Here are minimum direct gaps for 14 crystals that contain nitrogen. The calculations used SCAN and were carried out in VASP 6.6.1. The structures used here come from an earlier relaxation with rev-vdW-DF2. The mean atomic mass is not a result of the calculations. It follows from the formula.

| crystal | structure | minimum direct gap (eV) | mean atomic mass (u) |
|---|---|---|---|
| BN | P-6m2 | 4.963 | 12 |
| BN | P6_3/mmc | 4.028 | 12 |
| AlB7N8 | Amm2 | 3.469 | 13 |
| B6PN5 | P-62m | 1.432 | 14 |
| AlB2N3 | R-3c | 3.355 | 15 |
| AlBN2 | Pmma | 3.079 | 16 |
| AlBN2 | P3m1 | 3.237 | 16 |
| AlBN2 | P-6m2 | 2.769 | 16 |
| InB7N8 | Cmm2 | 3.029 | 19 |
| ScBN2 | P3m1 | 2.701 | 21 |
| B6SbN5 | P-62m | 0.205 | 21 |
| In2B3N5 | Fmm2 | 2.870 | 33 |
| BSbN2 | P-3m1 | 2.205 | 40 |
| SnPbNF | Amm2 | 1.328 | 90 |

The minimum direct gap ranges from 0.205 eV for B6SbN5 to 4.963 eV for BN (P-6m2). Where the minimum direct gap is larger, the mean atomic mass is usually lower. InB7N8 and B6PN5 are one exception to this. The minimum direct gap of InB7N8 is larger (3.029 eV against 1.432 eV). Its mean atomic mass is higher (19 u against 14 u).